Films that contain oxygen: ionisation energy, band gap and mean nearest-neighbour distance

Using the unnamed code with r2SCAN, we computed the ionisation energy, band gap and mean nearest-neighbour distance of 10 films that contain oxygen. The table gives the values.

```
crystal	crystal structure	film	ionisation energy (eV)	band gap (eV)	mean nearest-neighbour distance (Å)
Sr2Ca2BiSbO(100)	I4mm	9.5 Å	2.70	0.27	2.73
KSbO3(10-11)	R-3	9.1 Å	4.91	3.18	2.08
Ta2O5(100)	Cmmm	9.7 Å	6.39	2.77	1.92
TiO2(100)	C2/m	5.8 Å	8.26	3.75	1.84
MgO(11-20)	wurtzite	8.3 Å	5.81	3.71	1.93
KCaCO3F(11-20)	P-6m2	12.9 Å	6.02	4.68	1.76
ZnPbO2(010)	P2_1/m	5.5 Å	5.30	2.90	1.92
LaYO3(11-20)	P-3m1	7.5 Å	4.30	3.28	2.24
K2O(110)	antifluorite	6.7 Å	2.56	1.31	2.68
BaSrO2(11-20)	R-3m	7.6 Å	3.01	2.16	2.40
```

Crystals with a larger mean nearest-neighbour distance mostly had a lower ionisation energy, though not in every case. Comparing Sr2Ca2BiSbO(100) with K2O(110) gave an exception. Sr2Ca2BiSbO(100) had a larger mean nearest-neighbour distance, 2.73 Å against 2.68 Å, and still an ionisation energy that was higher, 2.70 eV against 2.56 eV. The mean nearest-neighbour distance was largest for Sr2Ca2BiSbO(100) (2.73 Å) and smallest for KCaCO3F(11-20) (1.76 Å).